## Table of effective electron mass and effective hole mass, crystals that contain zirconium

Scope: 8 crystals that contain zirconium. Quantities: effective electron mass and effective hole mass. All were calculated with PBEsol in SIESTA. Structures were not relaxed in these runs. They had been relaxed earlier with r2SCAN.

| crystal | electron mass (mₑ) | hole mass (mₑ) |
|---|---|---|
| ZrHfGe2O8 (P-1) | 0.46 | 1.9 |
| ZrHf2SnS8 (I-42m) | 0.51 | 0.6 |
| ZrGeO4 (P2_1/c) | 0.52 | 1.9 |
| Zr3HfSe8 (P-4m2) | 0.52 | 0.3 |
| BaSc2ZrO6 (P4/mmm) | 0.74 | 0.9 |
| ZrHfO4 (Pmmm) | 0.74 | 2.0 |
| ZrSi3C4 (P3m1) | 1.26 | 2.1 |
| Na2Zr3Cl8 (R3m) | 3.05 | 2.4 |

Crystals with a larger effective electron mass mostly have a larger effective hole mass as well. The trend fails for Zr3HfSe8 and ZrHfGe2O8. Of the two, Zr3HfSe8 has the larger effective electron mass, at 0.52 mₑ against 0.46 mₑ. Yet its effective hole mass of 0.3 mₑ is smaller than the 1.9 mₑ of ZrHfGe2O8. Na2Zr3Cl8 has the largest effective electron mass in the table, at 3.05 mₑ. ZrHfGe2O8 has the smallest, at 0.46 mₑ. The 4 crystals that contain hafnium have a mean effective electron mass of 0.56 mₑ. The others average 1.39 mₑ.